**Crystals that contain tellurium: longitudinal speed of sound, transverse speed of sound and formation energy**

For 6 crystals that contain tellurium, the longitudinal speed of sound, transverse speed of sound and formation energy were calculated with PBE, using VASP, and are listed in the table.

```
crystal,structure,longitudinal speed of sound (km/s),transverse speed of sound (km/s),formation energy (eV/atom)
MgHg2Te2Se,P3m1,2.920,1.425,-0.43
Y4TeSeO4,Cmmm,4.769,2.470,-3.03
MgZn3TeS3,Amm2,4.796,2.535,-0.84
SnTeO4,Cmmm,6.225,3.222,-1.20
CdHg3Te3S,Pmm2,2.808,1.375,-0.21
Ge4Te3S,Pm-3m,4.324,2.707,-0.04
```

In most cases, a crystal whose longitudinal speed of sound is higher has a lower formation energy. For MgZn3TeS3 and Y4TeSeO4, the relation is reversed. The longitudinal speed of sound of MgZn3TeS3 is higher (4.796 km/s against 4.769 km/s), but its formation energy is higher (-0.84 eV/atom against -3.03 eV/atom). The longitudinal speed of sound of Y4TeSeO4, 4.769 km/s, is close to the 4.796 km/s of MgZn3TeS3. Their values of the formation energy are well apart, -3.03 eV/atom and -0.84 eV/atom. At -0.04 eV/atom, the formation energy of Ge4Te3S is the highest in the set. At the other end is Y4TeSeO4, with -3.03 eV/atom. The mean formation energy is -0.36 eV/atom among the 3 crystals that contain sulfur and -1.55 eV/atom among those that do not.